# Calculated density and formation energy of crystals that contain antimony

Listed here are density and formation energy for 13 crystals that contain antimony. The values were obtained from calculations with r2SCAN in VASP. The mean atomic mass is not a calculated result. It follows directly from the chemical formula.

```
crystal         structure  density (g/cm³)  mean atomic mass (u)  formation energy (eV/atom)
Al3SbAsP             P3m1            3.542                    51                       -0.48
MgSiSbAs       I2_12_12_1            3.883                    62                       -0.24
Sc4Sb2AsP            P2/m            4.894                    66                       -1.36
AlInSbN               R3m            5.322                    69                       -0.11
AlSb               P4/mmm            4.840                    74                        0.31
LaAg2SbSe2O2         P4mm            7.239                    83                       -1.42
AlGaIn2Sb2As2       P-4m2            5.219                    90                       -0.31
NaNi4Sb12            Im-3            7.238                   101                       -0.17
In7Sb2As5             R3m            5.549                   102                       -0.33
BaHfSb2S2            P4mm            6.686                   104                       -1.14
Nb3Sb2               R-3m            8.111                   104                       -0.28
In5Sb3As2             R3m            5.561                   109                       -0.28
AuPd2SnSb            P3m1           10.867                   130                       -0.29
```

AuPd2SnSb shows the highest density of the table and Al3SbAsP the lowest. Where the mean atomic mass is higher, the density is usually higher too. An exception is seen for In7Sb2As5 and LaAg2SbSe2O2: In7Sb2As5 has the higher mean atomic mass of the two (102 u against 83 u), yet its density is lower (5.549 g/cm³ against 7.239 g/cm³). Density is mean atomic mass divided by volume per atom. For In7Sb2As5, the volume per atom is 30.394 Å³, against 19.106 Å³ for LaAg2SbSe2O2, and this difference outweighs the heavier atoms of In7Sb2As5. In7Sb2As5 is therefore the less dense. Averaged over the 6 crystals that contain arsenic, the density is 4.775 g/cm³. The remaining crystals average 7.186 g/cm³.